Calculations with PBE in CP2K give the lattice parameter b, band gap, density and volume per atom for the 11 crystals of space group Pmmm that contain oxygen in the table below.

```
crystal,b (Å),band gap (eV),density (g/cm³),volume per atom (Å³)
Si3SnO8,6.203,2.60,4.96,9.2
HfTi2SiO8,6.517,1.25,5.61,10.6
SiGe2PbO8,6.560,0.00,6.52,10.8
HfSiGeSnO8,6.568,1.08,6.62,11.0
IrWO4,6.651,0.00,10.90,11.2
ZrTi2WO8,6.660,0.00,5.96,11.6
ZrHfTi2O8,6.720,1.79,5.77,11.8
ZrTiO4,6.745,1.81,4.69,12.0
W3SO12,5.161,0.00,6.41,12.6
CrW3O12,5.314,0.00,6.19,13.3
BaMgZrHfO6,5.868,1.90,6.13,14.3
```

- Take SiGe2PbO8 and HfSiGeSnO8: their densities (6.52 g/cm³ and 6.62 g/cm³) are close, while their band gaps (0.00 eV and 1.08 eV) are clearly apart.
- Crystals with a higher density mostly have a smaller band gap.
- HfSiGeSnO8 and ZrTi2WO8 go against the tendency. Although the density of HfSiGeSnO8 is higher (6.62 g/cm³ versus 5.96 g/cm³), its band gap is larger than that of ZrTi2WO8 (1.08 eV versus 0.00 eV).
- The 4 crystals that contain tungsten have a mean band gap of 0.00 eV, the others one of 1.49 eV.

The band gaps here come from PBE, which usually gives smaller values than measurement does. Calculations of this kind do not tell us whether all of these crystals can actually be made. Some of them exist only on paper.